Data brief on point defects in crystals that contain nitrogen: density of states near the Fermi level and defect formation energy

The table lists 11 point defects in crystals that contain nitrogen with their density of states near the Fermi level and defect formation energy. I calculated all values with LDA in VASP 6.6.1.

| crystal | crystal structure | defect | DOS within 0.4 eV of the Fermi level (states/eV per atom) | defect formation energy (eV) |
|---|---|---|---|---|
| Ti3WN4 | P-3m1 | N vacancy (next to 6 Ti), cell of 31 atoms | 0.47 | 4.348 |
| Nb2CN | R-3m | Nb vacancy, cell of 27 atoms | 0.34 | 2.998 |
| Ti2CN | R-3m | O interstitial, cell of 29 atoms | 0.30 | 1.667 |
| Ti3CN2 | P2_1/m | Ti vacancy (next to 2 C and 4 N), cell of 23 atoms | 0.25 | 5.754 |
| HfNbCN | R3m | B interstitial, cell of 29 atoms | 0.31 | 3.430 |
| ZrTiN | Pmn2_1 | Zr vacancy, cell of 23 atoms | 0.67 | 3.889 |
| TaNbN2 | P-6m2 | Nb vacancy, cell of 35 atoms | 0.21 | 4.025 |
| TiN | rock salt | N interstitial, cell of 55 atoms | 0.38 | 8.565 |
| ZrNbCN | R3m | Zr vacancy, cell of 27 atoms | 0.27 | 4.789 |
| Ta2NbN3 | P-6 | Ta-on-Nb antisite, cell of 36 atoms | 0.11 | 0.007 |
| ZrHfTiN3 | P3m1 | B interstitial, cell of 25 atoms | 0.33 | 5.702 |

The density of states near the Fermi level does not follow the defect formation energy in any clear way here. The crystals that contain niobium, 5 in number, average 0.25 states/eV per atom in density of states near the Fermi level, while the rest average 0.40 states/eV per atom. The defects are neutral, and their energies are for atoms exchanged with the pure elements.